## Crystals of three elements: minimum optical phonon frequency, Young's modulus, density and Debye temperature

The table lists minimum optical phonon frequency, Young's modulus, density and Debye temperature for 16 crystals of three elements, calculated with PET-OMat-S in UPET 0.3.1.

```
crystal            min. optical phonon at Γ (cm⁻¹)  Young's modulus (GPa)  density (g/cm³)  elastic Debye temperature (K)
Zn3HgSe4 (P-4m2)                              29.0                   60.7            5.851                         226.10
GaIn5As6 (Cm)                                 41.7                   67.9            5.285                         243.39
Si2Ge3Sn (Cm)                                 67.5                  100.4            4.464                         341.30
Ti6AlNi (Pm-3)                               122.7                  119.5            4.880                         403.74
Mn2PdPt (Pmmm)                               102.0                  132.5           11.307                         284.35
AlCo2Pt (I4/mmm)                             141.8                  154.2           11.054                         325.93
NiRuSi (P-62m)                                89.1                  175.0            8.312                         401.62
Fe4CoPd5 (P4/mmm)                             52.3                  191.3            9.880                         381.93
Cr2Cu2C (P4/mmm)                              49.6                  209.7            6.892                         507.55
Ta6AlNi (Pm-3)                                74.6                  210.2           14.295                         307.65
ThRu2Si2 (I4/mmm)                            103.5                  221.5            9.358                         390.12
MnFe2Co (R3m)                                120.8                  251.2            9.041                         522.17
MnMoP2 (P-3m1)                               177.4                  260.7            6.516                         556.72
GaAlN2 (P-4m2)                               250.8                  285.0            4.627                         736.33
NiRhRu (I4mm)                                164.7                  332.1           11.226                         481.33
WMo5N6 (C2/m)                                127.5                  536.7           10.278                         701.09
```

At 736.33 K, the Debye temperature of GaAlN2 is the highest Debye temperature in the table. At 226.10 K, that of Zn3HgSe4 is the lowest Debye temperature. Debye temperature and Young's modulus tend to rise together. Ti6AlNi is an exception: its Debye temperature is higher than that of Ta6AlNi (403.74 K against 307.65 K), yet its Young's modulus is lower (119.5 GPa against 210.2 GPa).